**Notes on energy above the bulk and band gap in sheets that contain zinc**

The table lists energy above the bulk and band gap for 9 sheets that contain zinc, all calculated with PBE+D3(BJ) in Quantum ESPRESSO 7.5.

| crystal | form | energy above the bulk (J/m²) | band gap (eV) |
|---|---|---|---|
| ZnSiS3 | single layer | 0.45 | 0.0 |
| ZnSiCS | single layer | 0.51 | 0.0 |
| Zn2NCl | single layer | 0.35 | 0.5 |
| ZnBi2Se4 | 2 layers | 0.41 | 0.5 |
| ZnPbTe2 | 3 layers | 0.35 | 0.7 |
| Zn2PI | single layer | 0.33 | 1.2 |
| ZnSnSe2 | single layer | 0.36 | 1.3 |
| ZnCl2 | 3 layers | 0.20 | 4.0 |
| ZnCdCl4 | single layer | 0.20 | 4.1 |

Taking only the 3 crystals that contain chlorine gives a mean band gap of 2.9 eV. All other entries give 0.6 eV. In crystals whose band gap is larger, the energy above the bulk is mostly lower. The trend fails for ZnSnSe2 and Zn2NCl. Although the band gap of ZnSnSe2 is larger (1.3 eV, against 0.5 eV), its energy above the bulk is higher, at 0.36 J/m² against 0.35 J/m².